The table below lists the surface energy, ionisation energy and mean nearest-neighbour distance of 7 films that contain sulfur, as calculated with PBE in GPAW.

| crystal | crystal structure | film | surface energy (J/m²) | ionisation energy (eV) | mean nearest-neighbour distance (Å) |
|---|---|---|---|---|---|
| SnPbSeS(11-20) | R3m | 6.4 Å | 0.349 | 4.38 | 2.6518 |
| CuAgS(010) | Cmcm | 13.7 Å | 0.279 | 4.77 | 2.2990 |
| Li2S(110) | antifluorite | 6.1 Å | 0.516 | 5.31 | 2.4159 |
| NaYS2(11-20) | R-3m | 8.0 Å | 0.773 | 5.05 | 2.6649 |
| Ge3TeSeS(010) | Cm | 4.0 Å | 0.151 | 5.02 | 2.5369 |
| Au2S3(010) | Fdd2 | 10.8 Å | 0.297 | 5.19 | 2.3507 |
| VS(100) | Pnma | 5.8 Å | 0.915 | 4.96 | 2.3024 |

The surface energy does not follow the ionisation energy in any evident way here. The ionisation energy ranges from 4.38 eV for SnPbSeS(11-20) to 5.31 eV for Li2S(110). The ionisation energy of NaYS2(11-20), 5.05 eV, lies close to that of Ge3TeSeS(010), 5.02 eV. The surface energy, however, is 0.773 J/m² for NaYS2(11-20) and 0.151 J/m² for Ge3TeSeS(010).